Crystals of space group Imm2: longitudinal speed of sound, formation energy and shear modulus

For 10 crystals of space group Imm2, the following table gives the longitudinal speed of sound, formation energy and shear modulus as calculated with PET-MAD-S 1.6 in UPET.

```
crystal      longitudinal speed of sound (km/s)  formation energy (eV/atom)  shear modulus (GPa)
Hf2SeS                                      4.8                     −1.4721                81.26
NbVP2                                       7.4                     −0.9871               112.82
Hf3Ge3N8                                    5.9                     −0.8572                92.30
Al2GaP3                                     7.0                     −0.6644                48.09
In3As2P                                     4.2                     −0.3773                25.72
Al2Ga3Sb3P2                                 4.8                     −0.3204                35.54
Al3In2Sb5                                   4.1                     −0.2461                24.09
AlGa4Sb5                                    4.1                     −0.2401                27.68
Al2GaIn5Sb8                                 3.7                     −0.2303                22.03
SnPb2C3                                     4.5                      1.1971                63.62
```

The table shows a general tendency for the longitudinal speed of sound to decrease as the formation energy increases, although not in every case. An exception is Al2GaP3: its formation energy of −0.6644 eV/atom is higher than that of Hf2SeS (−1.4721 eV/atom), while its longitudinal speed of sound of 7.0 km/s is higher than that of Hf2SeS (4.8 km/s). The formation energy is highest for SnPb2C3, at 1.1971 eV/atom, and lowest for Hf2SeS, at −1.4721 eV/atom.